The table lists the volume per atom, bulk modulus and Young's modulus of 9 crystals of three elements, calculated with MACE-MPA-0 in MACE.

```
crystal            volume per atom (Å³)  bulk modulus (GPa)  Young's modulus (GPa)
Nb2Cd3Sb4 (P-43m)                  30.1               57.09                  43.14
Rb6PbO5 (I4mm)                     22.5               32.18                  42.13
AlGa3S6 (R3)                       18.5               88.10                  64.18
Mn2Au3Rh3 (P-4m2)                  15.6              160.93                 161.69
TaNb3P4 (P1)                       15.5              207.32                 291.13
AlIn5N6 (P31m)                     15.1              123.33                 151.89
TaCo2Ag (P4/mmm)                   13.7              208.86                 216.34
Fe2CoRh (Cmmm)                     12.7              204.50                 220.49
CdAl2O4 (R3m)                      11.3              140.57                 118.79
```

At 30.1 Å³, the volume per atom of Nb2Cd3Sb4 is the largest in the table. That of CdAl2O4, 11.3 Å³, is the smallest. The bulk modulus tends to fall as the volume per atom rises.

TaNb3P4 and CdAl2O4 go against this: TaNb3P4 has the larger volume per atom (15.5 Å³ against 11.3 Å³), yet its bulk modulus is higher (207.32 GPa against 140.57 GPa). The tendency also fails for Mn2Au3Rh3 and AlIn5N6. Although Mn2Au3Rh3 has the larger volume per atom of the two (15.6 Å³, against 15.1 Å³ for AlIn5N6), its bulk modulus is higher: 160.93 GPa as opposed to 123.33 GPa.